## The shear modulus, elastic constant C44 and elastic constant C33 of crystals that contain nitrogen

Calculated values of the shear modulus, elastic constant C44 and elastic constant C33 are given below for 13 crystals that contain nitrogen. They were obtained with PBEsol, using VASP 6.6.1.

| crystal | shear modulus (GPa) | C44 (GPa) | C33 (GPa) |
|---|---|---|---|
| Nb2Mo3N5 (P-6m2) | 200.19 | 161.1 | 767.1 |
| TiV2N3 (I4/mmm) | 168.19 | 118.5 | 593.3 |
| HfNbMo2N4 (P3m1) | 147.90 | 113.2 | 585.9 |
| ZrCrN2 (P4/mmm) | 155.17 | 115.8 | 555.6 |
| ZnMoN2 (P6_3/mmc) | 114.17 | 61.8 | 477.6 |
| ZrTiN2 (R-3m) | 170.24 | 204.8 | 465.6 |
| Sc2Ga3InN6 (P-3m1) | 105.19 | 92.2 | 423.9 |
| ScAl2GaN4 (P4mm) | 170.99 | 213.2 | 391.0 |
| Zr3CN (R-3) | 98.25 | 105.4 | 347.9 |
| MgSiN2 (P3m1) | 82.42 | 58.0 | 324.0 |
| YInN2 (P4/mmm) | 107.89 | 107.8 | 301.0 |
| Li5TiAs2N (P4/mmm) | 52.24 | 53.8 | 228.4 |
| MgIn2GeN4 (I-4) | 68.41 | 100.2 | 200.9 |

The values of the shear modulus extend from 52.24 GPa, obtained for Li5TiAs2N, up to 200.19 GPa, obtained for Nb2Mo3N5. The shear modulus and the elastic constant C44 are broadly related in the same sense, a higher shear modulus usually going with a higher elastic constant C44.

An exception is provided by ZnMoN2 and Zr3CN. The shear modulus is higher for ZnMoN2, at 114.17 GPa compared with 98.25 GPa, yet the elastic constant C44 of ZnMoN2 is lower, at 61.8 GPa compared with 105.4 GPa. Although TiV2N3 and ScAl2GaN4 hardly differ in the shear modulus, at 168.19 GPa and 170.99 GPa, a clear difference is seen in the elastic constant C44, at 118.5 GPa and 213.2 GPa. The mean shear modulus is 93.83 GPa among the 3 crystals that contain indium and 135.98 GPa among the remaining ones.